Summary of mean nearest-neighbour distance and electron affinity for films that contain sulfur

Calculations with PBEsol in VASP were carried out for 11 films that contain sulfur, and the resulting mean nearest-neighbour distance and electron affinity are collected below.

\begin{tabular}{lrrrr}
\hline
crystal & crystal structure & film & mean nearest-neighbour distance (Å) & electron affinity (eV) \\
\hline
NaBiSeS(11-20) & R3m & 6.1 Å & 2.6910 & 3.96 \\
LuCuS2(11-20) & P3m1 & 3.8 Å & 2.2950 & 3.19 \\
Cd2SeS(11-20) & R3m & 8.4 Å & 2.5088 & 4.34 \\
Al2S3(0001) & R-3c & 5.4 Å & 2.2358 & 3.96 \\
Zn3Se2S(110) & – & 12 Å, S at the surface & 2.3554 & 4.04 \\
Zn3CdHgS5(11-20) & R3m & 5.9 Å & 2.3297 & 4.07 \\
K2S(111) & antifluorite & 17.0 Å & 3.1753 & 1.08 \\
BaS(11-20) & NiAs type & 4.4 Å & 2.9457 & 2.29 \\
RhSbS(001) & P2\_13 & 9.0 Å & 2.3826 & 4.75 \\
Mg3HgSe2S2(11-20) & P3m1 & 8.3 Å & 2.4561 & 4.05 \\
MgZn3Cd2S6(10-10) & P31m & 17.6 Å & 2.3457 & 4.03 \\
\hline
\end{tabular}

Values of the electron affinity range from 1.08 eV for K2S(111) to 4.75 eV for RhSbS(001). No clear relation between the mean nearest-neighbour distance and the electron affinity is found in this table.